We report here the basal-plane phonon-limited resistivity at 300 K, basal-plane product of resistivity and mean free path and volume per atom of 6 crystals that contain vanadium. Each value comes from a PBEsol calculation run in the unnamed code.

```
crystal           basal-plane phonon-limited resistivity at 300 K (μΩ cm)  basal-plane product of resistivity and mean free path (×10⁻¹⁶ Ω m²)  volume per atom (Å³)
NbVC2 (R-3m)                                                           31                                                                  8.5                  9.90
TaV (P4/mmm)                                                           24                                                                  4.0                 15.41
VSe (WC type)                                                          23                                                                 12.6                 14.95
VN (P-62m)                                                             17                                                                 17.1                  9.03
VSiGe (P4/nmm)                                                         11                                                                 11.3                 13.40
Ta2VMo3 (P4/mmm)                                                        5                                                                  6.4                 15.57
```

When the crystals are compared pairwise, the one with the larger basal-plane product of resistivity and mean free path mostly has the smaller volume per atom. Against this trend, VSe has a larger basal-plane product of resistivity and mean free path than NbVC2 (12.6 ×10⁻¹⁶ Ω m² versus 8.5 ×10⁻¹⁶ Ω m²), and still the volume per atom of VSe is larger: 14.95 Å³ against 9.90 Å³. At the upper end of the volume per atom column stands Ta2VMo3 with 15.57 Å³. At the lower end stands VN with 9.03 Å³.